We ran r2SCAN calculations in the unnamed plane-wave code on 11 films that contain antimony, and the table shows the resulting surface energy, density of states near the Fermi level and band gap.

| crystal | crystal structure | film | surface energy (J/m²) | DOS within 0.2 eV of the Fermi level (states/eV per atom) | band gap (eV) |
|---|---|---|---|---|---|
| Rb2SbCl6(111) | Fm-3m | 11.7 Å | 0.1 | 0.396 | 0.000 |
| Sb3Te2(11-20) | R-3m | 10.5 Å | 0.4 | 0.382 | 0.000 |
| SrCu2Sb2(100) | P4/nmm | 4.5 Å | 0.6 | 0.377 | 0.000 |
| Cu3SbSe4(100) | I-42m | 8.4 Å | 0.6 | 0.620 | 0.000 |
| CaSb2(010) | P2_1/m | 10.7 Å | 0.7 | 0.666 | 0.000 |
| Cu3Sb(100) | Pmmn | 8.6 Å | 0.8 | 0.192 | 0.000 |
| PaSb2(100) | P4/nmm | 4.3 Å | 0.9 | 1.000 | 0.000 |
| ThSb2(100) | P4/nmm | 8.7 Å | 1.1 | 0.613 | 0.000 |
| Sc2Sb(101) | P4/nmm | 3.7 Å | 1.5 | 1.738 | 0.000 |
| Zr2Sb(100) | I4/mmm | 6.1 Å | 1.6 | 1.315 | 0.000 |
| Zr6ZnSb2(10-10) | P-62m | 19.8 Å | 1.7 | 0.796 | 0.000 |

The highest surface energy in the table belongs to Zr6ZnSb2(10-10) (1.7 J/m²), and the lowest to Rb2SbCl6(111) (0.1 J/m²). Sorting the table by density of states near the Fermi level shows the surface energy mostly rising with it, so crystals with a higher density of states near the Fermi level usually have a higher surface energy. The tendency does not hold for Rb2SbCl6(111) and Cu3Sb(100). Although the density of states near the Fermi level of Rb2SbCl6(111) is higher (0.396 states/eV per atom against 0.192 states/eV per atom), its surface energy is lower than that of Cu3Sb(100) (0.1 J/m² against 0.8 J/m²). CaSb2(010) and ThSb2(100) also go against the tendency. The density of states near the Fermi level of CaSb2(010) is higher at 0.666 states/eV per atom, compared with 0.613 states/eV per atom for ThSb2(100), but its surface energy is lower, 0.7 J/m² against 1.1 J/m².